# Table of maximum shift of a host atom, gap between filled and empty levels and defect formation energy for point defects in crystals that contain silicon

Listed here are 10 point defects in crystals that contain silicon with their maximum shift of a host atom, gap between filled and empty levels and defect formation energy, as calculated with r2SCAN in the unnamed plane-wave code.

```
crystal         crystal structure                                      defect  max. shift of a host atom (Å)  gap between filled and empty levels (eV)  defect formation energy (eV)
CdSiSnO5                     C2/c         Si-on-Sn antisite, cell of 48 atoms                            0.3                                       2.8                         −2.25
Si3N4                      P6_3/m   N vacancy (site 1 of 2), cell of 41 atoms                            0.1                                       0.0                          4.03
SiGe2SnO8                      P1   O vacancy (site 2 of 8), cell of 35 atoms                            0.7                                       3.9                          3.17
SiGeSnO6                       P1   O vacancy (site 5 of 6), cell of 26 atoms                            0.5                                       3.5                          2.86
Si9Ge                          Cm           Ge interstitial, cell of 31 atoms                            0.2                                       0.0                          4.49
Si2Ge3SnN8                     Pm            N interstitial, cell of 29 atoms                            0.5                                       1.4                          4.40
SiSn3C4                     P-43m         Sn-on-Si antisite, cell of 32 atoms                            0.2                                       1.8                          1.73
Si11Ge3                        Cm  Ge vacancy (site 1 of 3), cell of 55 atoms                            0.4                                       0.0                          3.82
SiSn                  zinc blende           Sn interstitial, cell of 33 atoms                            1.6                                       0.2                          3.73
Sr3TaAl3Si2O14               P321            O interstitial, cell of 47 atoms                            0.5                                       4.9                          1.40
```

No crystal here exceeds the defect formation energy of the Ge interstitial in Si9Ge, which is 4.49 eV, and none falls below that of the Si-on-Sn antisite in CdSiSnO5, which is −2.25 eV. Where one crystal has a higher defect formation energy than another, its gap between filled and empty levels is usually smaller. The gap between filled and empty levels of the O vacancy in SiGe2SnO8 is larger than that of the Si-on-Sn antisite in CdSiSnO5 (3.9 eV against 2.8 eV), even though the O vacancy in SiGe2SnO8 has the higher defect formation energy (3.17 eV against −2.25 eV). The N interstitial in Si2Ge3SnN8 and the Ge vacancy in Si11Ge3 depart from the tendency as well. Although the N interstitial in Si2Ge3SnN8 has the higher defect formation energy of the two (4.40 eV versus 3.82 eV), its gap between filled and empty levels (1.4 eV) is larger than that of the Ge vacancy in Si11Ge3 (0.0 eV). Averaged over the 4 crystals that contain oxygen, the defect formation energy comes to 1.29 eV, against 3.70 eV for the rest. All defects here are neutral. Their energies refer to atoms exchanged with the pure elements.